**Crystals of space group P3m1 that contain nitrogen: Drude plasma energy and lattice parameter a**

Here are 13 crystals of space group P3m1 that contain nitrogen. For each one the table gives the Drude plasma energy and lattice parameter a. These are calculated values, from PBEsol runs in VASP.

```
crystal    Drude plasma energy (eV)   a (Å)
NbMo2CN2                      3.990  2.8987
In3AsN2                       2.311  3.7181
HfWCN                         3.659  2.9700
Ta2VCN2                       3.682  2.9044
Al3AsN2                       4.552  3.2681
Nb2MoCN2                      2.376  2.9227
ZrWN                          4.986  3.1341
Ta2V2CN                       4.159  2.9967
Ga2SbAsN2                     2.998  3.7875
Al3SbN2                       5.626  3.0969
Ti2Ta2CN                      2.878  3.0435
AlGa2AsN2                     3.468  3.3898
Hf2NbCN2                      6.695  3.1798
```

Of all the crystals here, Hf2NbCN2 has the highest Drude plasma energy: 6.695 eV. At the other end sits In3AsN2, with 2.311 eV. Knowing the lattice parameter a of a crystal here does not help to guess its Drude plasma energy.